## Band gap and refractive index of crystals that contain indium

The workflow computed band gap and refractive index for 9 crystals that contain indium. It used r2SCAN+D3(BJ) as the method and the unnamed code as the program. The results are collected in the following table. The calculations start from structures that had already been relaxed with r2SCAN.

\begin{tabular}{lrr}
\hline
crystal & band gap (eV) & long-wavelength refractive index \\
\hline
GaInTeS2 (Cc) & 2.123 & 2.37 \\
InAlN2 (Cm) & 1.619 & 2.36 \\
LuTa2InO8 (P2) & 4.201 & 2.10 \\
ScInO3 (Cm) & 3.066 & 2.07 \\
NbIn2SbO8 (Cm) & 2.566 & 2.00 \\
ScAl2InO6 (Cm) & 4.009 & 1.93 \\
YAl2InO6 (Cm) & 3.371 & 1.92 \\
Al2GaInO6 (Cm) & 3.215 & 1.90 \\
Al3InO6 (R-3) & 4.560 & 1.80 \\
\hline
\end{tabular}

The data show an inverse tendency. A higher refractive index generally comes with a smaller band gap. LuTa2InO8 and Al2GaInO6 are an example of an exception. Although the refractive index of LuTa2InO8 is higher, at 2.10 against 1.90, its band gap is larger, at 4.201 eV against 3.215 eV. The refractive index is highest for GaInTeS2 (2.37) and lowest for Al3InO6 (1.80).